## Volume per atom and density of states near the Fermi level for a set of crystals of three elements

The volume per atom and density of states near the Fermi level of 9 crystals of three elements were obtained from AM05 calculations run in VASP 6.6.1, and the results are tabulated here.

| crystal | structure | volume per atom (Å³) | DOS within 0.2 eV of the Fermi level (states/eV per atom) |
|---|---|---|---|
| TaNbN2 | P-3m1 | 10.68 | 0.27 |
| TiNiGe2 | Pmn2_1 | 14.25 | 0.39 |
| BaPbP | P-6m2 | 31.44 | 0.39 |
| CaLiPb | P-6m2 | 25.54 | 0.40 |
| AlInP2 | R-3m | 18.05 | 0.47 |
| Al6CoRu3 | P3m1 | 14.77 | 0.50 |
| Be4GaRe | F-43m | 9.77 | 0.54 |
| NbNiSi | half-Heusler | 14.77 | 0.93 |
| NaVS2 | P-3m1 | 17.70 | 1.06 |

Sorting the crystals by density of states near the Fermi level did not bring the volumes per atom into any clear order.